Crystals of two elements: density and effective electron mass

For 12 crystals of two elements we have calculated the density and effective electron mass with vdW-DF-cx, and the runs were done in SIESTA. The results are tabulated below.

| crystal | structure | density (g/cm³) | electron mass (mₑ) |
|---|---|---|---|
| CF4 | C2/c | 2.301 | 3.0 |
| BN | P-6m2 | 2.410 | 0.9 |
| TiCl4 | P2/c | 2.554 | 3.8 |
| Se2C | Pnma | 3.046 | 1.5 |
| SnCl4 | P2/c | 3.214 | 0.8 |
| CaO2 | I4/mmm | 3.289 | 1.5 |
| HfCl4 | P2/c | 3.954 | 2.5 |
| CdCl2 | R-3m | 4.115 | 0.4 |
| SrF2 | fluorite | 4.333 | 0.5 |
| BaO | P4/nmm | 6.428 | 0.7 |
| WO3 | Cmcm | 6.833 | 0.3 |
| PbO | P4/nmm | 9.104 | 0.3 |

Taken across the table, the crystals with the larger effective electron mass mostly show the lower density. Compare HfCl4 and BN. Although HfCl4 has the larger effective electron mass (2.5 mₑ, with 0.9 mₑ for BN), its density is higher, at 3.954 g/cm³ against 2.410 g/cm³. Another pair that goes against the trend is BaO and CdCl2. The effective electron mass of BaO is larger (0.7 mₑ vs 0.4 mₑ), but its density of 6.428 g/cm³ is higher than the 4.115 g/cm³ of CdCl2. Of the crystals listed, PbO has the highest density, at 9.104 g/cm³, whilst CF4 has the lowest, at 2.301 g/cm³. Of the crystals listed, 4 contain oxygen. Their mean density is 6.413 g/cm³, whilst the others come to 3.241 g/cm³.